### Point defects in crystals that contain arsenic and their distance to the site's neighbours and change in volume per atom

Here we have 15 point defects in crystals that contain arsenic, and for each one the table lists the distance to the site's neighbours and change in volume per atom, which we calculated with PBE in the unnamed code.

| crystal | crystal structure | defect | mean distance to neighbours (Å) | change in volume (%) |
|---|---|---|---|---|
| Al2In2Sb3As | Pm | Te-doped, cell of 32 atoms | 2.8816 | 2.430 |
| AlIn5As6 | Cm | 8.33% Sn | 2.7652 | 2.261 |
| Al2AsP | P-4m2 | Ti-doped, cell of 32 atoms | 2.4469 | 0.649 |
| Ga3As2P | P3m1 | 25% Bi, +0.5% biaxial strain in the (0001) plane | 2.7225 | 4.463 |
| GaIn2Sb2As | Cm | Mg-doped, cell of 36 atoms | 2.7488 | 0.670 |
| GaIn3As2P2 | R3m | Se-doped, cell of 32 atoms | 2.6977 | 1.268 |
| In4Sb3As | P-43m | Sn-doped, cell of 32 atoms | 2.8497 | 0.671 |
| In2SbAs | P-4m2 | Sn-doped, cell of 32 atoms | 2.8277 | 1.282 |
| In6SbAs2P3 | P31m | Sn-doped, cell of 36 atoms | 2.6924 | 0.585 |
| GaAs | wurtzite | S-doped, −1.2% biaxial strain in the (0001) plane, cell of 72 atoms | 2.4915 | −0.213 |
| GaCoCuAs | Pmn2_1 | Sn-doped, cell of 32 atoms | 2.7343 | 1.619 |
| Nb2AsP | Imm2 | Te-doped, cell of 36 atoms | 2.7040 | 1.811 |
| Nb4AsP3 | Cc | Se-doped, cell of 32 atoms | 2.6197 | 0.636 |
| Al2In6AsN7 | Cm | Mg-doped, cell of 32 atoms | 2.1218 | −1.358 |
| InAs | zinc blende | P-doped, cell of 32 atoms | 2.6060 | −0.699 |

If you sort by change in volume per atom, you'll see that the distance to the site's neighbours mostly goes up along with it, so a larger change in volume per atom tends to come with a larger distance to the site's neighbours. If you compare Ga3As2P with 25% Bi with Sn-doped In4Sb3As, it goes against the trend. Ga3As2P with 25% Bi has the larger change in volume per atom (4.463 % against 0.671 %), and still its distance to the site's neighbours (2.7225 Å) is smaller than that of Sn-doped In4Sb3As (2.8497 Å). Take the 5 crystals that contain antimony. Their mean distance to the site's neighbours is 2.8000 Å. For the remaining crystals it's 2.5910 Å.